## Calculated mean nearest-neighbour distance and surface energy of films with (001) faces

So far, 8 films with (001) faces have been calculated with MACE-MPA-0 in MACE, and their mean nearest-neighbour distance and surface energy are listed in the table.

| crystal | crystal structure | film | mean nearest-neighbour distance (Å) | surface energy (J/m²) |
|---|---|---|---|---|
| TlCl(001) | rock salt | 15.8 Å | 3.122 | 0.098 |
| ZnAl2(001) | Immm | 16.9 Å | 2.783 | 0.832 |
| Al6Ni5Pd(001) | C2/m | 6.1 Å | 2.480 | 1.536 |
| Fe(001) | bcc | 15.6 Å | 2.479 | 2.496 |
| Cr2WSi6(001) | C222 | 12.8 Å | 2.471 | 1.749 |
| Co(001) | fcc | 20.8 Å | 2.463 | 2.613 |
| Ga3Fe(001) | P4_2/mnm | 6.5 Å | 2.412 | 1.261 |
| LaNbO4(001) | I4_1/a | 11.7 Å | 1.981 | 0.683 |

The highest surface energy in the table belongs to Co(001), at 2.613 J/m², and the lowest to TlCl(001), at 0.098 J/m². No clear connection between mean nearest-neighbour distance and surface energy appears in these results. With almost equal mean nearest-neighbour distances, 2.480 Å for Al6Ni5Pd(001) and 2.463 Å for Co(001), the two still differ in surface energy: 1.536 J/m² against 2.613 J/m².